For 15 crystals that contain nitrogen, we calculated the density, mean nearest-neighbour distance and maximum zone-centre phonon frequency without LO shift with MACE-MPA-0 in MACE 0.3.16, and the results are collected below. The column for mean atomic mass is derived from the formula alone and is not a calculated result.

| crystal | density (g/cm³) | mean atomic mass (u) | mean nearest-neighbour distance (Å) | max. phonon at Γ, no LO shift (cm⁻¹) |
|---|---|---|---|---|
| AlGa2N3 (P6_3mc) | 5.08 | 34.7 | 1.93 | 762 |
| ScIn2B3N6 (P31m) | 5.26 | 32.6 | 1.70 | 999 |
| AlInSbN (P-4m2) | 5.57 | 69.4 | 2.23 | 495 |
| AlGaInN3 (P3m1) | 5.58 | 42.3 | 1.96 | 719 |
| Ti2CrN3 (P-3m1) | 5.77 | 31.6 | 2.08 | 543 |
| Ag4BN2Cl (P4/mmm) | 6.38 | 63.2 | 2.02 | 1508 |
| NbVN2 (Imm2) | 7.15 | 43.0 | 2.14 | 530 |
| Nb3CN2 (Amm2) | 7.46 | 53.1 | 2.10 | 590 |
| ZrHfGe2N4 (Pmm2) | 7.61 | 58.9 | 2.25 | 476 |
| Zn2Co6BN (P4/mmm) | 7.90 | 50.9 | 2.02 | 658 |
| NbN (WC type) | 8.13 | 53.5 | 2.23 | 547 |
| MgTl2N2 (R-3m) | 9.52 | 92.2 | 2.34 | 448 |
| TaNbVN3 (Pm) | 9.87 | 61.1 | 2.15 | 567 |
| Hf2Mo3N5 (I4/mmm) | 10.71 | 71.5 | 2.17 | 580 |
| Hf5NbC2N4 (P-3m1) | 12.55 | 88.8 | 2.26 | 571 |

A larger mean nearest-neighbour distance tends to go with a lower maximum zone-centre phonon frequency without LO shift, although not in every case. Comparing Hf2Mo3N5 and Ti2CrN3 shows an exception. The mean nearest-neighbour distance is larger for Hf2Mo3N5 (2.17 Å) than for Ti2CrN3 (2.08 Å). The maximum zone-centre phonon frequency without LO shift, however, is higher for Hf2Mo3N5 (580 cm⁻¹) than for Ti2CrN3 (543 cm⁻¹). The same happens with Hf5NbC2N4 and NbVN2: Hf5NbC2N4 has the larger mean nearest-neighbour distance (2.26 Å vs 2.14 Å), while its maximum zone-centre phonon frequency without LO shift (571 cm⁻¹) is higher than that of NbVN2 (530 cm⁻¹). The maximum zone-centre phonon frequency without LO shift ranges from 448 cm⁻¹ for MgTl2N2 up to 1508 cm⁻¹ for Ag4BN2Cl. The mean maximum zone-centre phonon frequency without LO shift is 1055 cm⁻¹ for the 3 crystals that contain boron and 569 cm⁻¹ for all the others. It should be kept in mind that this sort of calculation does not establish whether the crystals can be made, and some are purely hypothetical.